Crystals that contain antimony: density and density of states near the Fermi level

This entry holds the density and density of states near the Fermi level of 14 crystals that contain antimony, as calculated with rev-vdW-DF2 in VASP 6.6.1.

| crystal | density (g/cm³) | DOS within 0.2 eV of the Fermi level (states/eV per atom) |
|---|---|---|
| ScInSbI (P-6m2) | 5.4 | 0.886 |
| CoSb2Te4 (R-3m) | 7.0 | 0.588 |
| TaSbS4 (P-6m2) | 5.7 | 0.585 |
| Sb4PI (P4mm) | 6.0 | 0.504 |
| CuGeSb2S5 (P3m1) | 4.8 | 0.467 |
| CoSbSO2 (Pmm2) | 5.6 | 0.414 |
| BSbN2 (Cmm2) | 5.2 | 0.373 |
| AlBSbAs (R3m) | 4.9 | 0.338 |
| PdSb2S6 (C2/m) | 4.6 | 0.299 |
| GaSbTe2Se (R3m) | 6.2 | 0.178 |
| AlAgSb2Se5 (P3m1) | 6.0 | 0.169 |
| In2BiSbTe6 (Pm) | 6.8 | 0.116 |
| Ge2Sb2Te5 (P-3m1) | 6.3 | 0.105 |
| B2SbN (C2/m) | 5.1 | 0.101 |

ScInSbI has the highest density of states near the Fermi level here, at 0.886 states/eV per atom, and B2SbN the lowest, at 0.101 states/eV per atom. There is no clear link between density of states near the Fermi level and density in this set.